The mean nearest-neighbour distance and density of states near the Fermi level of crystals of three elements

Calculations with PBEsol in SIESTA gave the mean nearest-neighbour distance and density of states near the Fermi level of 10 crystals of three elements, which are collected in the table below.

<table>
<tr><th>crystal</th><th>mean nearest-neighbour distance (Å)</th><th>DOS within 0.2 eV of the Fermi level (states/eV per atom)</th></tr>
<tr><td>HfMoN2 (Pmmn)</td><td>2.1824</td><td>0.16</td></tr>
<tr><td>CoNiCu4 (R-3m)</td><td>2.3302</td><td>1.19</td></tr>
<tr><td>GePb5C4 (R3m)</td><td>2.3569</td><td>0.18</td></tr>
<tr><td>Zn3AsP (Cmme)</td><td>2.4648</td><td>0.18</td></tr>
<tr><td>V2CrFe (P4/mmm)</td><td>2.4677</td><td>0.64</td></tr>
<tr><td>TaNb2P3 (Immm)</td><td>2.4871</td><td>0.64</td></tr>
<tr><td>BaNiS2 (P4/nmm)</td><td>2.4876</td><td>0.48</td></tr>
<tr><td>CaAu2Si2 (I4/mmm)</td><td>2.5966</td><td>0.27</td></tr>
<tr><td>BaZrAl8 (C2/m)</td><td>2.7003</td><td>0.40</td></tr>
<tr><td>Ag2PdSn (P2_1/m)</td><td>2.7970</td><td>0.35</td></tr>
</table>

The density of states near the Fermi level and the mean nearest-neighbour distance did not appear to be related in any clear way for these crystals. The largest mean nearest-neighbour distance in the table was that of Ag2PdSn (2.7970 Å), and the smallest was that of HfMoN2 (2.1824 Å).